# On the density of states near the Fermi level and distance to the site's neighbours of point defects in crystals that contain tantalum

The following table gives the density of states near the Fermi level and distance to the site's neighbours of 11 point defects in crystals that contain tantalum. Every value in it was calculated with r2SCAN in the unnamed code.

```
crystal    crystal structure                      defect  DOS within 0.4 eV of the Fermi level (states/eV per atom)  mean distance to neighbours (Å)
Ti3Ta2Si3               Ama2                    12.5% Sc                                                       0.65                           3.0571
Ta                       bcc                     6.25% Y                                                       1.28                           2.9812
Zr5TaGe4                P4/m  Si-doped, cell of 30 atoms                                                       0.60                           2.7644
TiTaSi4                 Amm2                       5% Ge                                                       0.38                           2.6218
HfTa3C4                Pm-3m   O-doped, cell of 32 atoms                                                       0.29                           2.3678
HfTaN2                  Amm2                    8.33% Zr                                                       0.31                           2.2621
TaN                  WC type   B-doped, cell of 36 atoms                                                       0.27                           2.2373
TaMoN                 P4/nmm  Nb-doped, cell of 24 atoms                                                       0.26                           2.2307
TaMo3N4                 C2/m                     16.7% W                                                       0.40                           2.1923
TaC                rock salt  Al-doped, cell of 32 atoms                                                       0.31                           2.1767
Ta3B4                   Immm   C-doped, cell of 35 atoms                                                       0.27                           1.8312
```

- Of the crystals in the table, Ta with 6.25% Y has the highest density of states near the Fermi level (1.28 states/eV per atom) and Nb-doped TaMoN the lowest (0.26 states/eV per atom).
- Broadly, I see density of states near the Fermi level and distance to the site's neighbours rising and falling together here, in the sense that a higher density of states near the Fermi level tends to come with a larger distance to the site's neighbours.
- Not every pair fits. For TaMo3N4 with 16.7% W and O-doped HfTa3C4 the density of states near the Fermi level is 0.40 states/eV per atom and 0.29 states/eV per atom, the distance to the site's neighbours 2.1923 Å and 2.3678 Å, so TaMo3N4 with 16.7% W has the smaller distance to the site's neighbours in spite of its higher density of states near the Fermi level.
- Likewise, Al-doped TaC has a higher density of states near the Fermi level than B-doped TaN, at 0.31 states/eV per atom compared with 0.27 states/eV per atom, while its distance to the site's neighbours, 2.1767 Å, is smaller than that of B-doped TaN, which is 2.2373 Å.